The following table covers 14 films with (0001) faces and gives their ionisation energy and electron affinity as calculated with r2SCAN in VASP 6.6.1. These calculations use structures previously relaxed with PBEsol.

| crystal | crystal structure | film | ionisation energy (eV) | electron affinity (eV) |
|---|---|---|---|---|
| CO2(0001) | P3_121 | 7.7 Å | 9.68 | 3.671 |
| SiO2(0001) | P3_121 | 9.1 Å | 8.73 | 4.401 |
| GdCl3(0001) | P6_3/m | 4.0 Å | 8.55 | 4.438 |
| GeO2(0001) | P3_221 | 5.7 Å | 8.52 | 5.916 |
| In2O3(0001) | R-3c | 14.6 Å | 6.63 | 4.847 |
| Gd2O3(0001) | P-3m1 | 17.5 Å | 6.15 | 1.884 |
| Si3N4(0001) | P6_3/m | 4.4 Å | 6.02 | 4.386 |
| Sn3N4(0001) | P6_3/m | 8.6 Å | 5.95 | 5.603 |
| Ce2SO2(0001) | – | 12 Å, S at the surface | 5.70 | 5.680 |
| Ge15Sb2N18(0001) | – | 8 Å, Sb at the surface | 5.33 | 4.465 |
| Rh2O3(0001) | R-3c | 6.9 Å | 5.02 | 4.474 |
| Ge(0001) | P6_3/mmc | 19.7 Å, H-capped | 4.40 | 4.008 |
| CaMg2Sb2(0001) | – | 8 Å, Mg at the surface | 4.12 | 2.274 |
| Na3P(0001) | P6_3/mmc | 4.4 Å | 2.58 | 1.808 |

At 9.68 eV, the ionisation energy of CO2(0001) is the highest in the set. Na3P(0001) has the lowest, 2.58 eV. We see no clear trend linking the ionisation energy to the electron affinity in these data. Splitting the table, the 7 crystals that contain oxygen give a mean ionisation energy of 7.20 eV, the remaining ones 5.28 eV.